**Calculated maximum shift of a host atom, defect formation energy and outward shift of the neighbours for tin vacancies**

This page collects calculated maximum shift of a host atom, defect formation energy and outward shift of the neighbours for 11 tin vacancies. The calculations used PET-MAD-S 1.6 in UPET.

```
crystal    crystal structure                                                                                           defect  max. shift of a host atom (Å)  defect formation energy (eV)  mean outward shift of neighbours (Å)
Si3Ge4Sn               P-43m                                                                     Sn vacancy, cell of 31 atoms                            0.4                           2.8                                 -0.45
GaPt6Sn               P4/mmm                                                                     Sn vacancy, cell of 31 atoms                            0.1                           2.4                                 -0.05
Ge7Sn                   Pmm2                                                                     Sn vacancy, cell of 31 atoms                            0.6                           2.3                                 -0.46
SiGe6Sn                 P3m1                                                                     Sn vacancy, cell of 31 atoms                            0.5                           2.3                                 -0.41
SiGeSn2                 P3m1  Sn vacancy (next to 1 Ge and 3 Si), −0.75% biaxial strain in the (0001) plane, cell of 35 atoms                            2.5                           2.2                                 -0.76
Si6SnC                   R3m                                                                     Sn vacancy, cell of 31 atoms                            0.5                           1.8                                 -0.29
CuAuSn2                 P3m1                                                       Sn vacancy (site 2 of 6), cell of 35 atoms                            0.1                           1.0                                  0.01
Mg2Sn2As3                R3m                                                       Sn vacancy (3-fold site), cell of 27 atoms                            1.3                           0.9                                 -0.15
Al3Sn                 I4/mmm                                                                     Sn vacancy, cell of 31 atoms                            0.8                           0.8                                 -0.18
AuSn2               fluorite                                                                     Sn vacancy, cell of 23 atoms                            0.2                           0.4                                  0.04
Sn                    I4/mmm                                                                     Sn vacancy, cell of 31 atoms                            0.3                           0.3                                 -0.05
```

Of all entries, the Sn vacancy in AuSn2 has the largest outward shift of the neighbours, 0.04 Å. The Sn vacancy in SiGeSn2 has the smallest one, -0.76 Å. On the whole, the outward shift of the neighbours is smaller in crystals whose maximum shift of a host atom is larger. The Sn vacancy in Mg2Sn2As3 and the Sn vacancy in Si3Ge4Sn go against this tendency. The Sn vacancy in Mg2Sn2As3 has the larger maximum shift of a host atom (1.3 Å against 0.4 Å), but its outward shift of the neighbours is larger (-0.15 Å against -0.45 Å). Likewise, the Sn vacancy in Al3Sn and the Sn vacancy in SiGe6Sn do not follow the tendency. The maximum shift of a host atom is larger for the Sn vacancy in Al3Sn (0.8 Å) than for the Sn vacancy in SiGe6Sn (0.5 Å). The outward shift of the neighbours of the Sn vacancy in Al3Sn is nonetheless larger (-0.18 Å vs. -0.41 Å).

Defect energies are given for atoms exchanged with the pure elements. The defects themselves are neutral.